## Table of band gaps for crystals that contain selenium

This table holds calculated band gaps for 18 crystals that contain selenium. The method was HSE06@PBE, run in GPAW. The crystal structures were relaxed beforehand with r2SCAN. The column of mean atomic mass is not output of the calculations. It is taken from the formula.

<table>
<tr><th>crystal</th><th>mean atomic mass (u)</th><th>band gap (eV)</th></tr>
<tr><td>Pb2TeSe (P4mm)</td><td>155.2</td><td>0.683</td></tr>
<tr><td>Cs2Se (Fdd2)</td><td>114.9</td><td>2.694</td></tr>
<tr><td>TlAg3Se2 (C2/m)</td><td>114.3</td><td>1.062</td></tr>
<tr><td>Hg2GeSe4 (I-4)</td><td>112.8</td><td>1.171</td></tr>
<tr><td>MgHgSe2 (P3m1)</td><td>95.7</td><td>0.888</td></tr>
<tr><td>MgCd2HgSe4 (Cm)</td><td>95.7</td><td>1.403</td></tr>
<tr><td>ZnCd3Se4 (Pmc2_1)</td><td>89.8</td><td>1.556</td></tr>
<tr><td>SrMoSe4 (I4_1/a)</td><td>83.2</td><td>1.166</td></tr>
<tr><td>Cd5Se2S3 (Cm)</td><td>81.6</td><td>1.628</td></tr>
<tr><td>Cd3SeS2 (Cm)</td><td>80.1</td><td>1.690</td></tr>
<tr><td>Zn6TeSe3S2 (P2)</td><td>68.4</td><td>1.245</td></tr>
<tr><td>MgZnSe2 (Cm)</td><td>61.9</td><td>2.940</td></tr>
<tr><td>LiAsSe2 (C2/m)</td><td>60.0</td><td>0.714</td></tr>
<tr><td>Mg5PbSe3S3 (Cm)</td><td>55.2</td><td>2.867</td></tr>
<tr><td>Mg2Zn2SeS3 (P3m1)</td><td>44.3</td><td>2.904</td></tr>
<tr><td>BeSe (zinc blende)</td><td>44.0</td><td>3.475</td></tr>
<tr><td>Mg2SeS (Pmmn)</td><td>39.9</td><td>2.897</td></tr>
<tr><td>Mg3ZnSeS3 (Cm)</td><td>39.2</td><td>3.651</td></tr>
</table>

In band gap, Mg3ZnSeS3 leads the table with 3.651 eV. Pb2TeSe comes last with 0.683 eV. Where the mean atomic mass is higher, the band gap is mostly smaller. Cs2Se and LiAsSe2 break the tendency. With 114.9 u, the mean atomic mass of Cs2Se is higher than the 60.0 u of LiAsSe2. Its band gap, 2.694 eV, is larger than the 0.714 eV of LiAsSe2. Cs2Se and Hg2GeSe4 have nearly the same mean atomic mass, 114.9 u and 112.8 u. Their band gap differs clearly, 2.694 eV against 1.171 eV. The mean band gap is 2.507 eV for the 7 crystals that contain magnesium. It is 1.553 eV for the remaining ones. Not every crystal here is known to be makeable. Some exist only on paper. Calculations like these cannot settle that.